Log entry, crystals that contain oxygen: volume per atom, shear modulus and density

Below are calculated volume per atom, shear modulus and density for 13 crystals that contain oxygen. The method throughout is r2SCAN+D3(BJ)-ATM, and the code is the unnamed code.

```
crystal,volume per atom (Å³),shear modulus (GPa),density (g/cm³)
LaTaSi2O8 (I-4m2),11.74,73.9,5.94
V2O5 (Pmmn),12.49,38.6,3.45
MgZn3Cd2O6 (P31m),13.07,31.2,5.73
LaTaSiGeO8 (I-4m2),12.13,77.7,6.26
HfO2 (rutile),12.51,108.7,9.31
IrO2 (rutile),10.57,107.5,11.74
LaSc2BiO6 (R3),13.42,68.5,6.61
SiGeO4 (P-42_1m),8.48,184.9,5.37
V2O5 (P-1),12.82,22.4,3.37
SnO (P4/nmm),17.36,28.4,6.44
MgZnAl4O8 (F-43m),9.37,109.1,4.12
Mg2Zn3CdO6 (P31m),12.34,39.3,5.08
KBa4Sb3O (I4/mcm),36.07,19.1,4.96
```

Of all the entries, SiGeO4 has the highest shear modulus, at 184.9 GPa, and KBa4Sb3O has the lowest, at 19.1 GPa. There is a rough trend in the table: a higher shear modulus mostly comes with a smaller volume per atom. Take HfO2 (shear modulus 108.7 GPa, volume per atom 12.51 Å³) and LaTaSi2O8 (shear modulus 73.9 GPa, volume per atom 11.74 Å³). The first has the higher shear modulus, but its volume per atom is larger, which goes against the trend.